## Density of states near the Fermi level and degree of spin polarisation near the Fermi level of crystals of three elements

The table gives the density of states near the Fermi level and degree of spin polarisation near the Fermi level calculated for 9 crystals of three elements. The calculations were performed with GPAW at the LDA level. The structures used here were obtained from a preceding relaxation with PBE+D3(BJ). No calculation is involved in the mean atomic mass, which is fixed by the formula of each compound.

```
crystal  structure  mean atomic mass (u)  DOS within 0.2 eV of the Fermi level (states/eV per atom)  degree of spin polarisation (%)
TiPTe3         R-3                 92.33                                                       0.87                               16
NbFeS4       P-6m2                 46.17                                                       0.72                               12
TiVTe4        P2/m                101.53                                                       0.68                               33
VPtTe4        P2/m                126.07                                                       0.66                               48
VPt2Te6       C2/m                134.08                                                       0.62                               50
TiPS3          R-3                 35.00                                                       0.60                                3
VPt2Se6       C2/m                101.66                                                       0.52                               71
VPt2S6        C2/m                 70.38                                                       0.46                               78
VPtS4         P2/m                 62.38                                                       0.44                               72
```

The highest degree of spin polarisation near the Fermi level in the table is found for VPt2S6 (78 %), and the lowest for TiPS3 (3 %). In most cases, the density of states near the Fermi level is lower where the degree of spin polarisation near the Fermi level is higher.

A deviation is observed for TiVTe4 compared with TiPS3. Its degree of spin polarisation near the Fermi level is higher (33 % against 3 %), but its density of states near the Fermi level (0.68 states/eV per atom) is higher than that of TiPS3 (0.60 states/eV per atom). Averaged over the 6 crystals that contain vanadium, the degree of spin polarisation near the Fermi level is 59 %. For the rest of the table, the average is 10 %.